In the following table you will find 8 crystals that contain carbon together with their density and elastic constant C13. All of these numbers were calculated with PET-OMAD-S in UPET 0.3.1.

```
crystal,density (g/cm³),C13 (GPa)
ZrCO4 (I4_1/amd),5.0,159.91
Ta3VC2N2 (P3m1),12.9,167.52
Zr5CN4 (R-3m),7.3,160.05
Ta2NbSi3C6 (P3m1),6.9,135.82
Zr2Si4Ge3C3 (P3m1),4.4,97.40
Hf2NbC2N (P3m1),11.7,161.67
TiTa4WC6 (P3m1),13.3,225.91
ZrHfAl4C5 (R3m),5.6,85.22
```

A higher elastic constant C13 usually goes with a higher density here. Compare ZrCO4 with Ta2NbSi3C6. Although ZrCO4 has the higher elastic constant C13, 159.91 GPa against 135.82 GPa, its density of 5.0 g/cm³ is lower than that of Ta2NbSi3C6, 6.9 g/cm³.